## Computed density, longitudinal speed of sound, mean nearest-neighbour distance and shear modulus of selected crystals that contain calcium

This entry collects calculated values of the density, longitudinal speed of sound, mean nearest-neighbour distance and shear modulus for 17 crystals that contain calcium. All calculations were carried out in CP2K at the LDA level.

| crystal | structure | density (g/cm³) | longitudinal speed of sound (km/s) | mean nearest-neighbour distance (Å) | shear modulus (GPa) |
|---|---|---|---|---|---|
| CaCd3 | Cu3Au type | 6.878 | 3.4 | 3.1816 | 20.76 |
| CaCd | CsCl type | 4.912 | 3.7 | 3.2231 | 20.97 |
| Ca4Te3Se | Pm-3m | 4.467 | 4.4 | 3.0690 | 30.93 |
| Ca2AlSb | Amm2 | 3.547 | 4.8 | 2.9475 | 27.76 |
| Ca2BiCl | P3m1 | 4.109 | 3.3 | 2.8496 | 10.05 |
| CaMgSi | half-Heusler | 2.092 | 6.6 | 2.8778 | 32.94 |
| Ca6PbBiN2 | Fm-3m | 5.124 | 4.9 | 2.6016 | 46.55 |
| Ca3SbCl3 | Pm-3m | 2.948 | 5.0 | 2.9055 | 25.17 |
| Ca4Sb2O | I4/mmm | 4.140 | 5.1 | 2.6258 | 38.83 |
| CaAl2 | cubic Laves | 2.591 | 6.8 | 2.9320 | 46.11 |
| Ca2Sn | antifluorite | 3.257 | 4.5 | 3.2053 | 22.57 |
| Ca2Si | antifluorite | 2.050 | 6.1 | 3.0537 | 26.28 |
| CaTl3 | Cu3Au type | 10.357 | 2.5 | 3.3331 | 16.20 |
| Ca4Bi2O | I4/mmm | 5.670 | 4.2 | 2.6513 | 35.71 |
| Ca4P2O | I4/mmm | 2.728 | 7.0 | 2.4889 | 49.04 |
| Ca2TeSe | P4/mmm | 4.323 | 4.7 | 3.0195 | 33.01 |
| Ca5SeS4 | C2/m | 3.020 | 6.4 | 2.7958 | 44.30 |

In general, a higher shear modulus goes together with a higher longitudinal speed of sound in this set, although the relation is not strict. One departure from this pattern concerns Ca4Bi2O and Ca3SbCl3. The shear modulus of Ca4Bi2O is higher (35.71 GPa against 25.17 GPa), while its longitudinal speed of sound is lower (4.2 km/s against 5.0 km/s).